Crystals that contain tantalum: effective hole mass and minimum direct gap from calculations

The table below lists 11 crystals that contain tantalum with their effective hole mass and minimum direct gap. All of these values come from PBE calculations run in GPAW 26.7.0. The crystal structures were relaxed beforehand with PBEsol, and these calculations start from those structures.

| crystal | structure | hole mass (mₑ) | minimum direct gap (eV) |
|---|---|---|---|
| Ta3SbO10 | Pmm2 | 2.1 | 1.982 |
| YTaO4 | Cmmm | 2.4 | 2.801 |
| TaNbAg2O6 | R3 | 1.7 | 1.740 |
| Ta3VO10 | Pm | 1.8 | 1.093 |
| ScTaSi2O8 | I-4m2 | 2.5 | 3.979 |
| LuScTaNbO8 | P2 | 2.2 | 3.726 |
| LuTaGe2O6 | Fm-3m | 1.0 | 1.241 |
| ScTaO4 | Cmmm | 2.1 | 2.638 |
| TaSbO4 | Cmmm | 1.3 | 0.867 |
| CsLiTaNbO6 | R3m | 1.7 | 2.775 |
| TaPb2BiO6 | Fm-3m | 0.3 | 0.816 |

If you sort by minimum direct gap, the effective hole mass tends to climb along with it. It is a tendency, not a strict rule. CsLiTaNbO6 and Ta3SbO10 go against the trend. CsLiTaNbO6 has the larger minimum direct gap of the two (2.775 eV versus 1.982 eV), but its effective hole mass of 1.7 mₑ is smaller than the 2.1 mₑ we get for Ta3SbO10. One caution: from calculations like these we cannot tell whether all of these crystals can be made, and some of them exist only on paper.